# Crystals that contain nickel and their calculated volumes per atom

The table below lists the volumes per atom of 7 crystals that contain nickel, calculated with PBE in Quantum ESPRESSO. The mean atomic mass listed in the table follows from the composition and requires no calculation. The densities given here may be slightly low, since PBE usually gives volumes somewhat larger than measured. These results do not imply that all of the crystals can be prepared. Calculations of this kind are silent on that question, and some of the structures are hypothetical.

\begin{tabular}{lrrr}
\hline
crystal & structure & mean atomic mass (u) & volume per atom (Å³) \\
\hline
Al7Ni3WMo & P312 & 53.73 & 14.1 \\
Al4NiCu2Ir & Cmmm & 60.74 & 13.1 \\
CoNiAs2 & P-3m1 & 66.87 & 14.2 \\
MnFeNiPd & Ama2 & 68.97 & 13.2 \\
RbNiP3O9 & R3 & 27.22 & 15.8 \\
NiWSi4 & C2/m & 59.15 & 14.4 \\
NiAg3 & Cmmm & 95.58 & 16.1 \\
\hline
\end{tabular}

The volume per atom is largest for NiAg3 (16.1 Å³) and smallest for Al4NiCu2Ir (13.1 Å³). In the present data, the volume per atom gives no reliable indication of the mean atomic mass.